I ran rev-vdW-DF2 calculations in CP2K on 10 crystals of two elements to get their Fermi velocity, mean nearest-neighbour distance and density of states near the Fermi level. The table gives the results.

```
crystal     structure  mean Fermi velocity (×10⁵ m/s)  mean nearest-neighbour distance (Å)  DOS within 0.2 eV of the Fermi level (states/eV per atom)
Ag3Pt      Cu3Au type                            8.87                                 2.88                                                      0.318
TaMo3            Cmmm                            7.10                                 2.73                                                      0.483
Ta3Mo           Fm-3m                            6.11                                 2.82                                                      1.061
Nb2Si    antifluorite                            5.19                                 2.61                                                      0.746
AlRu        NiAs type                            4.44                                 2.58                                                      0.700
NbS2             R-3m                            4.39                                 2.49                                                      0.593
ZnSe        NiAs type                            3.45                                 2.69                                                      0.182
NbGe      zinc blende                            2.98                                 2.54                                                      1.144
ZrCu             Cmcm                            2.42                                 2.65                                                      0.967
CdO         rock salt                            2.22                                 2.38                                                      0.265
```

- There is a tendency for the Fermi velocity to be higher in crystals whose mean nearest-neighbour distance is larger, but it does not hold for every pair.
- Compare ZrCu with NbS2: the first has the larger mean nearest-neighbour distance (2.65 Å against 2.49 Å) and still the lower Fermi velocity (2.42 ×10⁵ m/s against 4.39 ×10⁵ m/s).
- The largest mean nearest-neighbour distance here belongs to Ag3Pt, at 2.88 Å. At the other end is CdO, with 2.38 Å.